Computed Debye temperature, formation energy and lattice parameter a for crystals with the cubic perovskite structure

For 14 crystals with the cubic perovskite structure, the Debye temperature, formation energy and lattice parameter a were calculated with MACE-MPA-0 in MACE 0.3.16. The results are given in the following table.

| crystal | elastic Debye temperature (K) | formation energy (eV/atom) | a (Å) |
|---|---|---|---|
| CsPbBr3 | 127 | −1.46 | 6.013 |
| BaHfS3 | 296 | −1.82 | 4.994 |
| ScPbO3 | 345 | −2.13 | 4.136 |
| BaTaO3 | 398 | −3.00 | 4.134 |
| SnSiO3 | 488 | −1.82 | 3.732 |
| CaSnO3 | 562 | −2.23 | 4.068 |
| KTaO3 | 568 | −2.82 | 4.030 |
| AlRuO3 | 579 | −1.16 | 3.659 |
| AlSbO3 | 586 | −1.98 | 3.794 |
| BaTiO3 | 590 | −3.22 | 4.031 |
| NaSbO3 | 626 | −1.65 | 3.965 |
| SrGeO3 | 651 | −2.35 | 3.854 |
| SrTiO3 | 668 | −3.30 | 3.943 |
| YBO3 | 817 | −2.40 | 3.501 |

At 817 K, the Debye temperature of YBO3 is the highest in this set. That of CsPbBr3, at 127 K, is the lowest. The lattice parameter a tends to decrease as the Debye temperature increases. Crystals whose Debye temperature is higher mostly show a smaller lattice parameter a. This does not hold for BaTiO3 and SnSiO3. The Debye temperature is 590 K for BaTiO3 and 488 K for SnSiO3, whereas the lattice parameter a is 4.031 Å for BaTiO3 and 3.732 Å for SnSiO3, so that the lattice parameter a of BaTiO3 is larger.